## Exercise: comparing elastic constant C44, elastic constant C33 and volume per atom across crystals of space group P-3m1 that contain antimony

The following table collects the elastic constant C44, elastic constant C33 and volume per atom for 9 crystals of space group P-3m1 that contain antimony. Every entry comes from a calculation with PET-OMAD-S in UPET 0.3.1.

<table>
<tr><th>crystal</th><th>C44 (GPa)</th><th>C33 (GPa)</th><th>volume per atom (Å³)</th></tr>
<tr><td>Nb2BiSbS4</td><td>7</td><td>201</td><td>20.8</td></tr>
<tr><td>CuPdSb2</td><td>35</td><td>156</td><td>19.5</td></tr>
<tr><td>CuAuSb2</td><td>25</td><td>149</td><td>20.9</td></tr>
<tr><td>Mg3Sb2</td><td>18</td><td>75</td><td>25.7</td></tr>
<tr><td>CaMg2Sb2</td><td>29</td><td>65</td><td>27.7</td></tr>
<tr><td>ZrCu2Sb2</td><td>23</td><td>63</td><td>20.2</td></tr>
<tr><td>BaMg2Sb2</td><td>28</td><td>62</td><td>31.6</td></tr>
<tr><td>SrMg2Sb2</td><td>29</td><td>61</td><td>29.5</td></tr>
<tr><td>CaSn2Sb2</td><td>13</td><td>58</td><td>30.6</td></tr>
</table>

In most rows, the volume per atom is smaller when the elastic constant C33 is higher. This is a tendency rather than a strict rule. A departure from this is found for CuAuSb2 and ZrCu2Sb2. Although the elastic constant C33 of CuAuSb2 is higher (149 GPa versus 63 GPa), its volume per atom is larger (20.9 Å³ versus 20.2 Å³). The mean elastic constant C33 is 66 GPa for the 4 crystals that contain magnesium and 125 GPa for those that do not. Reading down the elastic constant C33 column, Nb2BiSbS4 has the highest value at 201 GPa, and CaSn2Sb2 has the lowest at 58 GPa.